Density and volume per atom of crystals of two elements

Listed below are 17 crystals of two elements together with their density and volume per atom, as obtained from calculations with MACE-MPA-0 in MACE.

```
crystal,structure,density (g/cm³),volume per atom (Å³)
LaZn2,Imma,6.56,22.75
AlFe3,Fm-3m,6.69,12.06
Ge7Pb,Pmm2,5.84,25.42
Sr5Si3,I4/mcm,3.38,32.07
GaAs,R-3m,5.05,23.76
TaAu7,Im-3m,17.78,18.20
Nb8N5,P4/mmm,8.11,12.81
Th2Al,I4/mcm,9.71,28.00
Si7Sn,Pmm2,2.96,22.14
CoCu,Pmm2,8.89,11.43
LuBi2,Cmce,11.05,29.70
K2Se,antifluorite,2.25,38.64
GeSn,C2/m,6.70,23.71
PbO2,Pbcn,9.20,14.40
Si11Ge,P3m1,2.56,20.64
NiRh,P4/mmm,10.53,12.74
Fe3O4,Fd-3m,4.80,11.43
```

The volume per atom and the density do not appear to be related in any systematic way for these crystals. For reference, density equals mean atomic mass over volume per atom. When mass is expressed in u and volume in Å³, the factor 1.6605 converts the quotient to g/cm³.